Table of minimum direct gaps for crystals that contain silicon

Calculated minimum direct gaps are given for 9 crystals that contain silicon. The calculations used PBE and were run in GPAW 26.7.0. Structures were taken from a prior relaxation with PBEsol. The mean atomic mass requires no calculation beyond the formula of each crystal.

```
crystal            mean atomic mass (u)  minimum direct gap (eV)
Si3N4 (P31c)                       20.0                     4.75
Mg2SiGeN4 (Pc)                     25.7                     3.73
Al2Ga2SiO8 (C2/m)                  26.9                     3.52
ZrHfSi2O8 (C222)                   37.8                     3.47
Si5CN8 (I-4)                       18.9                     2.57
Si4PbC5 (I-4)                      38.0                     2.43
Ga2In2SiO8 (C2/m)                  40.4                     1.87
HfSiO4 (Cmmm)                      45.1                     1.68
Si5Ge (C2/m)                       35.5                     0.48
```

At the upper end of the minimum direct gap range is Si3N4 with 4.75 eV. At the lower end is Si5Ge with 0.48 eV. There is a tendency for the mean atomic mass to be lower in crystals whose minimum direct gap is larger, with some exceptions. Mg2SiGeN4 and Si5CN8 do not follow this tendency. Mg2SiGeN4 has the larger minimum direct gap (3.73 eV against 2.57 eV), but its mean atomic mass (25.7 u) is higher than that of Si5CN8 (18.9 u). A mean minimum direct gap of 3.68 eV is found for the 3 crystals that contain nitrogen, and one of 2.24 eV for the rest.